I ran PBE calculations in GPAW for 8 point defects in crystals that contain gallium. The table gives their distance to the site's neighbours and substitution energy.

```json
[
  {"crystal": "GaInSb2", "crystal structure": "R3m", "defect": "Hg-doped, cell of 28 atoms", "mean distance to neighbours (Å)": 2.8010, "substitution energy (eV)": 0.7},
  {"crystal": "AgGaS2", "crystal structure": "I-42d", "defect": "Zn-doped, cell of 32 atoms", "mean distance to neighbours (Å)": 2.3435, "substitution energy (eV)": 0.8},
  {"crystal": "Ga2NiS4", "crystal structure": "–", "defect": "In-doped, sheet, cell of 28 atoms", "mean distance to neighbours (Å)": 2.4698, "substitution energy (eV)": 0.5},
  {"crystal": "GaCuSe2", "crystal structure": "I-42d", "defect": "Zn-doped, cell of 32 atoms", "mean distance to neighbours (Å)": 2.4728, "substitution energy (eV)": 0.2},
  {"crystal": "GaAs", "crystal structure": "zinc blende", "defect": "Si-doped, cell of 32 atoms", "mean distance to neighbours (Å)": 2.4426, "substitution energy (eV)": 1.3},
  {"crystal": "GaSe", "crystal structure": "–", "defect": "Zn-doped, sheet, cell of 36 atoms", "mean distance to neighbours (Å)": 2.4783, "substitution energy (eV)": 0.9},
  {"crystal": "TiGa5Co", "crystal structure": "P4/mmm", "defect": "W-doped, cell of 28 atoms", "mean distance to neighbours (Å)": 2.8902, "substitution energy (eV)": 2.8},
  {"crystal": "GaS", "crystal structure": "–", "defect": "Fe-doped, sheet, cell of 36 atoms", "mean distance to neighbours (Å)": 2.3462, "substitution energy (eV)": 1.9}
]
```

W-doped TiGa5Co has the highest substitution energy in the table, at 2.8 eV. Zn-doped GaCuSe2 has the lowest, at 0.2 eV. In this set, the substitution energy doesn't follow the distance to the site's neighbours in any clear direction. Zn-doped AgGaS2 has a distance to the site's neighbours of 2.3435 Å and Fe-doped GaS one of 2.3462 Å, nearly the same. The substitution energy is 0.8 eV for Zn-doped AgGaS2 but 1.9 eV for Fe-doped GaS.

The defect energies refer to exchange of atoms with the pure elements. The defects themselves are neutral.